### Calculated mean nearest-neighbour distance and electron affinity of sheets that contain germanium

Below are 6 sheets that contain germanium with their mean nearest-neighbour distance and electron affinity, each calculated with r2SCAN using the unnamed plane-wave code.

\begin{tabular}{lrr}
\hline
crystal & mean nearest-neighbour distance (Å) & electron affinity (eV) \\
\hline
GePbS2 & 2.492 & 2.93 \\
GeS & 2.335 & 3.19 \\
HfTiGe2Te8 & 2.714 & 4.12 \\
Ge3BiSb5Te12 & 2.979 & 4.15 \\
Ge2BrN & 2.153 & 4.18 \\
GeSeS & 2.471 & 5.80 \\
\hline
\end{tabular}

The mean nearest-neighbour distance spans from 2.153 Å for Ge2BrN to 2.979 Å for Ge3BiSb5Te12. Across the table, the mean nearest-neighbour distance does not follow the electron affinity in any obvious way.